# Films that contain selenium: ionisation energy, minimum direct gap and electron affinity

For 17 films that contain selenium we calculated the ionisation energy, minimum direct gap and electron affinity with HSE06@PBE, using GPAW, and the results are collected in the following table. We took the crystal structures as relaxed beforehand with PBEsol.

```
crystal          crystal structure                    film  ionisation energy (eV)  minimum direct gap (eV)  electron affinity (eV)
KNaSe(110)            half-Heusler                   5.2 Å                   4.316                    2.808                   1.550
Pb6SeS5(10-10)               P-3m1                   3.6 Å                   4.955                    1.577                   3.465
GeSnSeS(110)                Pmc2_1                  14.6 Å                   5.043                    1.584                   3.743
PbSe(110)                        –  9 Å, Pb at the surface                   5.104                    1.635                   3.500
CaSe(001)                rock salt                   8.8 Å                   5.329                    3.337                   1.992
InTlSe2(101)                I4/mcm                   7.8 Å                   5.331                    2.196                   3.407
NaLiY2Se4(010)                C2/m                   8.1 Å                   5.538                    3.058                   2.481
CdPbSeS(11-20)                 R3m                   4.0 Å                   5.627                    2.908                   3.167
NaBiSe2(11-20)                 R3m                   4.9 Å                   5.840                    2.082                   3.762
NaLiAl2Se4(110)             C222_1                  13.2 Å                   6.118                    3.442                   2.677
Zn2TeSe(11-20)                P3m1                   6.2 Å                   6.154                    2.991                   3.205
Zn2HgSe3(100)                 Imm2                   6.1 Å                   6.170                    2.337                   3.833
CdSe(110)              zinc blende                  17.2 Å                   6.211                    1.772                   4.440
Ga2Se3(0001)                P6_122                  12.8 Å                   6.337                    1.967                   4.370
BiSeCl(001)                   Pnma                  15.0 Å                   6.367                    2.442                   3.997
ZnCd3Se4(010)                   Cm                   8.4 Å                   6.409                    2.494                   3.915
MgZnSe2(11-20)                P3m1                   4.1 Å                   6.919                    3.868                   3.051
```

As a rule of thumb for this table, the electron affinity is smaller in crystals whose minimum direct gap is larger. Not every pair fits. BiSeCl(001) has a minimum direct gap of 2.442 eV and Pb6SeS5(10-10) one of 1.577 eV, so the minimum direct gap of BiSeCl(001) is larger, but the electron affinity of BiSeCl(001) is larger: 3.997 eV, compared with 3.465 eV for Pb6SeS5(10-10). The 4 crystals that contain sodium have a mean electron affinity of 2.618 eV, the others one of 3.545 eV. The electron affinity spans from 1.550 eV for KNaSe(110) to 4.440 eV for CdSe(110).